This table holds calculated mean nearest-neighbour distance and formation energy for 10 crystals that contain lanthanum. I ran the calculations in VASP at the PBEsol level. Unlike the other columns, the mean atomic mass comes from the formula, not from the calculations.

\begin{tabular}{lrrrr}
\hline
crystal & structure & mean nearest-neighbour distance (Å) & mean atomic mass (u) & formation energy (eV/atom) \\
\hline
LaYB6C6 & R3m & 1.67 & 26 & -0.080 \\
LaScRuBiO6 & R3 & 2.10 & 59 & -2.312 \\
Ba2LaTaCu2O8 & P4/mmm & 2.14 & 61 & -2.506 \\
La2ScBiO6 & Fm-3m & 2.23 & 63 & -2.520 \\
LaBiO3 & R3c & 2.29 & 79 & -2.383 \\
La2TeSO2 & Aem2 & 2.42 & 78 & -2.591 \\
LaAl4Co & Pmma & 2.53 & 51 & -0.526 \\
La2AsN & Fd-3m & 2.77 & 92 & -1.333 \\
LaGdPt4 & F-43m & 2.87 & 179 & -1.088 \\
CaLaSn6 & P4/mmm & 3.31 & 111 & -0.560 \\
\hline
\end{tabular}

- Crystals with a higher mean atomic mass mostly have a larger mean nearest-neighbour distance as well.
- One deviation concerns La2ScBiO6 and LaAl4Co: with 63 u against 51 u, La2ScBiO6 has the higher mean atomic mass, yet its mean nearest-neighbour distance, 2.23 Å, is smaller than the 2.53 Å of LaAl4Co.
- In this table the largest mean nearest-neighbour distance belongs to CaLaSn6, with 3.31 Å, and the smallest mean nearest-neighbour distance to LaYB6C6, with 1.67 Å.